The table lists the density of states near the Fermi level and surface energy of 9 films that contain niobium. We calculate all values with r2SCAN in VASP.

```
crystal        crystal structure    film  DOS within 0.2 eV of the Fermi level (states/eV per atom)  surface energy (J/m²)
Nb4As3P(010)                  Cm   6.8 Å                                                        0.4                   2.14
TiNbN2(001)             I4_1/amd   8.6 Å                                                        0.4                   1.41
NbP(11-20)               WC type   8.2 Å                                                        0.5                   2.46
NbAl5Ni2(100)             I4/mmm   3.9 Å                                                        0.5                   1.95
Nb2MoSi6(001)               C222  13.1 Å                                                        0.5                   2.24
NbVCO(11-20)                 R3m   7.6 Å                                                        0.6                   2.53
NbIrSi(001)                 Pnma  10.9 Å                                                        0.6                   2.99
NbW2(10-10)            CdI2 type   7.8 Å                                                        0.8                   3.55
Nb7Ru(100)                I4/mmm   4.6 Å                                                        1.3                   2.39
```

The surface energy ranges from 1.41 J/m² for TiNbN2(001) to 3.55 J/m² for NbW2(10-10). The density of states near the Fermi level and the surface energy follow a common trend: where the density of states near the Fermi level is higher, the surface energy is usually higher too. One exception is Nb7Ru(100): its density of states near the Fermi level is higher than that of NbIrSi(001) (1.3 states/eV per atom against 0.6 states/eV per atom), yet its surface energy is lower (2.39 J/m² against 2.99 J/m²).